## Mean nearest-neighbour distance, minimum direct gap and density of crystals of three elements

Calculations with LDA in CP2K give the mean nearest-neighbour distance, minimum direct gap and density of the 9 crystals of three elements shown in the table.

| crystal | mean nearest-neighbour distance (Å) | minimum direct gap (eV) | density (g/cm³) |
|---|---|---|---|
| MgCdS2 (P3m1) | 2.4651 | 1.713 | 3.55 |
| Ga4AsP3 (P3m1) | 2.3537 | 0.918 | 4.57 |
| ZnSiO3 (Ibam) | 1.6749 | 3.706 | 3.45 |
| Cd3HgTe4 (P-43m) | 2.7945 | 0.294 | 6.47 |
| HgPb3Se4 (R3m) | 2.7504 | 0.681 | 7.07 |
| AlGaO3 (Cm) | 1.8145 | 3.394 | 4.92 |
| Cd3HgS4 (P-43m) | 2.5132 | 0.458 | 5.65 |
| AlCuO2 (P6_3/mmc) | 1.8580 | 2.506 | 5.29 |
| Cd4Te3Se (Cm) | 2.7081 | 0.369 | 5.91 |

ZnSiO3 has the smallest mean nearest-neighbour distance (1.6749 Å), and Cd3HgTe4 the largest (2.7945 Å). The mean nearest-neighbour distance broadly runs against the minimum direct gap: crystals whose minimum direct gap is larger mostly have a smaller mean nearest-neighbour distance. Although the minimum direct gap of MgCdS2 is larger than that of Ga4AsP3 (1.713 eV against 0.918 eV), its mean nearest-neighbour distance is larger (2.4651 Å against 2.3537 Å).